SIESTA calculations at the PBEsol level gave the densities of states near the Fermi level of 11 crystals of space group C2/m shown in the table. The crystal structures had been relaxed with PBE before these calculations. The column of mean atomic mass is derived from the formula of each crystal rather than calculated.

| crystal | mean atomic mass (u) | DOS within 0.2 eV of the Fermi level (states/eV per atom) |
|---|---|---|
| GaInP2 | 61.62 | 0.569 |
| BaSrPd4Sb4 | 113.77 | 0.454 |
| PbBi | 208.09 | 0.542 |
| Cu2Pd5 | 94.17 | 1.253 |
| GaInSb2 | 107.02 | 0.406 |
| NbMoAs4 | 81.42 | 0.565 |
| Na2CrFeF6 | 26.78 | 0.734 |
| Al4Ni3 | 40.57 | 0.506 |
| CrMoB8 | 23.44 | 0.103 |
| GaInAs2 | 83.60 | 0.600 |
| NiBi2 | 158.88 | 0.495 |

The values show no clear connection between density of states near the Fermi level and mean atomic mass. Cu2Pd5 has the highest density of states near the Fermi level (1.253 states/eV per atom) and CrMoB8 the lowest (0.103 states/eV per atom). For GaInP2 0.569 states/eV per atom, GaInAs2 0.600 states/eV per atom, GaInSb2 0.406 states/eV per atom, where only one element changes down its group, the density of states near the Fermi level rises at some steps and falls at others.